This page collects calculated ionisation energy, electron affinity, band gap and mean nearest-neighbour distance for 7 sheets that contain sulfur. The calculations were carried out in VASP at the rev-vdW-DF2 level.

| crystal | form | ionisation energy (eV) | electron affinity (eV) | band gap (eV) | mean nearest-neighbour distance (Å) |
|---|---|---|---|---|---|
| Sn3Se4S2 | 2 layers | 6.219 | 5.53 | 0.691 | 2.655 |
| TiZnAs2S8 | single layer | 6.096 | 5.73 | 0.370 | 2.225 |
| CrSBr | single layer | 5.969 | 5.50 | 0.465 | 2.421 |
| GaS | turned 180°, S over Ga | 6.146 | 4.05 | 2.092 | 2.348 |
| HfSn2Se5S | 2 layers | 6.062 | 5.78 | 0.280 | 2.663 |
| Zr2Se3S | single layer | 5.845 | 5.37 | 0.471 | 2.626 |
| WS3 | 2 layers | 5.928 | 4.94 | 0.989 | 2.223 |

The band gap of GaS, 2.092 eV, is the largest value in the table. At the other end, 0.280 eV is obtained for HfSn2Se5S. Crystals with a larger band gap tend to have a smaller electron affinity. Sn3Se4S2 and CrSBr go against this. Although the band gap of Sn3Se4S2 (0.691 eV) is larger than that of CrSBr (0.465 eV), a larger electron affinity is obtained for Sn3Se4S2: 5.53 eV against 5.50 eV.